Calculated shear modulus, lattice parameter b and bulk modulus for crystals of space group P1

Calculations with SevenNet-0+D3(BJ) in SevenNet 0.13.0 supplied the shear modulus, lattice parameter b and bulk modulus for the 20 crystals of space group P1 listed here.

| crystal | shear modulus (GPa) | b (Å) | bulk modulus (GPa) |
|---|---|---|---|
| Zn4Si3GeN8 | 99 | 5.2971 | 196.9 |
| Mg4Si3GeN8 | 89 | 5.3336 | 174.5 |
| Cd4Si3GeN8 | 74 | 5.4510 | 175.6 |
| SiGe3N4O2 | 60 | 5.4153 | 77.2 |
| Mg4Hf2SiSnN8 | 57 | 5.8380 | 143.0 |
| Ta5NbO15 | 53 | 7.1953 | 124.3 |
| Mg4Zr2SiSnN8 | 52 | 5.8805 | 134.0 |
| TaNb5O15 | 44 | 7.2417 | 103.1 |
| Li4Si3GeO10 | 41 | 5.8471 | 73.8 |
| ZnBe2Cd3O6 | 35 | 5.6488 | 121.6 |
| Al3Ga4As7 | 30 | 6.9492 | 68.4 |
| ZnBe2Cd3S6 | 25 | 6.6601 | 69.6 |
| ZnBe2Cd3Se6 | 20 | 7.0076 | 59.2 |
| Ti2Si3SnO12 | 17 | 5.7661 | 18.6 |
| Mg3ZnCd2Se6 | 15 | 8.4182 | 50.4 |
| Bi3As5O12 | 9 | 5.3931 | 21.0 |
| In4Te3S3 | 7 | 6.9413 | 25.5 |
| ZrHf2TiCl16 | 7 | 7.1757 | 12.3 |
| SbI3Cl7F | 4 | 7.1627 | 8.7 |
| SbI3Cl3F5 | 3 | 6.3545 | 10.3 |

A higher bulk modulus usually goes along with a higher shear modulus, although the pattern is not strict. One departure from the rule concerns Mg4Zr2SiSnN8 and SiGe3N4O2. Although Mg4Zr2SiSnN8 has the higher bulk modulus (134.0 GPa, compared with 77.2 GPa), its shear modulus of 52 GPa is lower than the 60 GPa of SiGe3N4O2.

The comparison of In4Te3S3 with Ti2Si3SnO12 yields a further exception. Here In4Te3S3 shows the higher bulk modulus, 25.5 GPa against 18.6 GPa for Ti2Si3SnO12, and still its shear modulus is lower, namely 7 GPa rather than 17 GPa. A mean bulk modulus of 150.2 GPa is found for the 6 entries that contain nitrogen, compared with 54.8 GPa for the rest.